**Computed electron affinity, minimum direct gap and ionisation energy for films that contain tellurium**

The electron affinity, minimum direct gap and ionisation energy shown here for 10 films that contain tellurium were not measured but calculated, with LDA as implemented in VASP 6.6.1. Structural relaxation had been carried out separately, with PBEsol, prior to these calculations.

```
crystal            crystal structure    film  electron affinity (eV)  minimum direct gap (eV)  ionisation energy (eV)
ZnBe2CdTe3Se(010)                 Cm  10.3 Å                     3.8                    1.987                     5.7
Cd5Te4Se(010)                    R3m   9.1 Å                     4.2                    1.287                     5.5
CdTe(10-10)                 wurtzite  15.9 Å                     4.4                    1.046                     5.4
Hg2TeSe(110)                  Pmc2_1   3.9 Å                     4.5                    0.862                     5.4
ZrInAgTe3(010)                P2_1/m   8.2 Å                     4.5                    0.751                     5.2
Hg6Te5Se(010)                     Cm  13.7 Å                     4.9                    0.170                     5.0
HfGeTe4(110)                  Cmc2_1   7.7 Å                     4.4                    0.604                     5.0
GaTlTe2(101)                  I4/mcm   7.9 Å                     4.2                    1.080                     5.0
BiSbTe2Se(010)                    Cm   8.5 Å                     4.5                    0.516                     4.9
GeTe(11-20)                      R3m  16.6 Å                     4.3                    0.598                     4.9
```

Among these crystals, ZnBe2CdTe3Se(010) had the smallest electron affinity (3.8 eV) and Hg6Te5Se(010) the largest (4.9 eV). On the whole, the electron affinity decreased as the minimum direct gap increased, so that crystals with a larger minimum direct gap mostly had a smaller electron affinity. A comparison of Hg2TeSe(110) and GeTe(11-20) gave a contrary result: Hg2TeSe(110) had a larger minimum direct gap (0.862 eV, against 0.598 eV for GeTe(11-20)), but its electron affinity was larger (4.5 eV, against 4.3 eV). Among the crystals in the table, 3 contain cadmium. Their mean electron affinity was 4.1 eV, while that of the others was 4.5 eV.